**Calculated minimum optical phonon frequency and density of states near the Fermi level in crystals that contain tin**

Calculations with HISS in the unnamed code gave minimum optical phonon frequency and density of states near the Fermi level for 7 crystals that contain tin. The table collects the results.

| crystal | min. optical phonon at Γ (cm⁻¹) | DOS within 0.2 eV of the Fermi level (states/eV per atom) |
|---|---|---|
| Zr3Sn (I4/mmm) | 127.48 | 0.6 |
| PdSnBr6 (R-3) | -908.78 | 0.4 |
| AuSn (NiAs type) | 52.41 | 0.3 |
| NiCuPd4Sn2 (Pmmm) | 80.26 | 0.3 |
| TiSn (NiAs type) | 126.80 | 0.2 |
| Au5Sn (R32) | 40.00 | 0.2 |
| Cu3Sn (Pmmn) | 93.78 | 0.2 |

The minimum optical phonon frequency does not follow the density of states near the Fermi level in any clear way here. The minimum optical phonon frequency ranges from -908.78 cm⁻¹ for PdSnBr6 to 127.48 cm⁻¹ for Zr3Sn. Some phonon frequencies in the table may be negative. Each negative value represents an imaginary frequency. An imaginary frequency marks the structure as unstable in this form.